The following table gathers calculated minimum direct gap and electron affinity for 7 films with (11-20) faces that contain tin. The calculations were performed in SIESTA at the WC level.

```
crystal	crystal structure	film	minimum direct gap (eV)	electron affinity (eV)
SiGe2Sn(11-20)	R3m	4.1 Å, H-capped	2.1	3.05
ZnSnTeC(11-20)	R3m	3.8 Å	1.5	3.82
SnPbSeS(11-20)	R3m	8.4 Å	1.0	3.49
SnPbTeS(11-20)	R3m	8.6 Å	1.0	3.70
Ge4SnTe4S(11-20)	R3m	8.4 Å	0.8	4.02
MgSnN2(11-20)	P-6m2	3.7 Å	0.8	4.28
Sn2SbCl(11-20)	R-3m	4.5 Å	0.2	4.11
```

At 4.28 eV, the electron affinity of MgSnN2(11-20) is the largest in the table, whereas that of SiGe2Sn(11-20), at 3.05 eV, is the smallest. On the whole, crystals with a larger electron affinity have a smaller minimum direct gap, though the tendency is not without exceptions. The tendency does not hold for ZnSnTeC(11-20) and SnPbSeS(11-20). Although the electron affinity of ZnSnTeC(11-20) is larger (3.82 eV as against 3.49 eV), its minimum direct gap of 1.5 eV is larger than the 1.0 eV of SnPbSeS(11-20).